Summary of maximum atomic spin moments in crystals of space group P2_13

Using VASP 6.6.1 with r2SCAN, we computed the maximum atomic spin moments of 8 crystals of space group P2_13. The table summarizes the results. All crystal structures used here come from an earlier relaxation with PBE+U. No calculation is needed for the mean atomic mass, which the formula fixes.

| crystal | max. spin moment of an atom (μB) | mean atomic mass (u) |
|---|---|---|
| CsMnBO3 | 4.5 | 41.1 |
| RbMnBO3 | 4.5 | 33.2 |
| MnSiO4 | 3.0 | 24.5 |
| CoAgF4 | 3.0 | 40.5 |
| K3VO3 | 0.0 | 30.9 |
| Cs2RbCoO3 | 2.8 | 65.5 |
| CsRb2CrO3 | 2.7 | 57.7 |
| NaCrSiO4 | 2.8 | 23.9 |

Mean maximum atomic spin moment: 4.0 μB for the 3 crystals that contain manganese, 2.3 μB for the others. In this table, mean atomic mass and maximum atomic spin moment show no clear relation.